### Calculated band gap on the k-point mesh and net spin moment per atom of crystals that contain strontium

r2SCAN calculations in VASP give the band gap on the k-point mesh and net spin moment per atom shown below for 7 crystals that contain strontium. These calculations use structures relaxed with PBE+U. A gap below 0.1 eV counts as zero. Only the mean atomic mass is not a calculated quantity, as it is set by the formula. Whether every one of these crystals can be made is not shown by such calculations. Some exist only on paper.

| crystal | gap on the k-point mesh (eV) | mean atomic mass (u) | net moment per atom (μB) |
|---|---|---|---|
| SrV3B4O12 (C2) | 0.0 | 23.78 | 0.06 |
| SrMnGe2O7 (Cmcm) | 1.1 | 36.35 | 0.00 |
| Sr3Mn2O5F2 (I4/mmm) | 1.1 | 40.89 | 0.00 |
| SrV2Sb2O9 (Aea2) | 2.1 | 41.22 | 0.00 |
| SrCo3Sn4O12 (Im-3) | 0.7 | 46.56 | 0.15 |
| Sr4V2BiO9 (Cm) | 0.0 | 50.33 | 0.16 |
| Sr5V2BiO10 (Cm) | 0.0 | 50.50 | 0.17 |

Crystals whose net spin moment per atom is larger tend to have a smaller band gap on the k-point mesh. One case against the tendency is SrCo3Sn4O12 versus SrV3B4O12: net spin moment per atom 0.15 μB against 0.06 μB, but band gap on the k-point mesh 0.7 eV against 0.0 eV, so the band gap on the k-point mesh of SrCo3Sn4O12 is larger.